Calculated band gap, minimum optical phonon frequency and density of crystals that contain chlorine

The following table summarises the band gap, minimum optical phonon frequency and density obtained so far for 12 crystals that contain chlorine. Every value comes from a calculation with PBE, run in VASP 6.6.1.

```
crystal            structure  band gap (eV)  min. optical phonon at Γ (cm⁻¹)  density (g/cm³)
Cs2PdCl6               Fm-3m          1.445                             44.1             3.31
CsK3Cl4                Pm-3m          4.597                             35.1             2.25
LiNiClO6                P312          1.085                            158.0             3.65
Zn2PCl                 P-4m2          0.200                           -139.4             3.17
BaCu2PCl                I4mm          0.000                             10.3             4.43
Cs2LiLaCl6             Fm-3m          4.575                             21.1             3.25
NaCl                P6_3/mmc          4.745                             83.1             1.74
Pb2SbCl                 P3m1          0.434                             38.2             6.29
TlCdCl3     cubic perovskite          1.821                            -33.6             4.84
RbHgCl3     cubic perovskite          0.000                             22.7             4.23
Ca6AsPCl6             P4/mmm          1.826                             60.5             2.44
Au2BrCl               P4/mmm          0.000                           -121.8             9.85
```

The table suggests that a higher density goes, more often than not, with a smaller band gap. The comparison between TlCdCl3 and Zn2PCl runs the other way. Although the density of TlCdCl3 is higher, at 4.84 g/cm³ against 3.17 g/cm³, its band gap is larger, at 1.821 eV against 0.200 eV. The band gap of Cs2PdCl6 and of Cs2LiLaCl6 differs clearly (1.445 eV and 4.575 eV) even though their density is nearly identical (3.31 g/cm³ and 3.25 g/cm³). With PBE, the calculated volumes are generally a little above the measured values, so the densities are somewhat underestimated. For the phonon frequencies collected here, a negative number marks an imaginary frequency. When one appears, the structure in this form is not a stable one.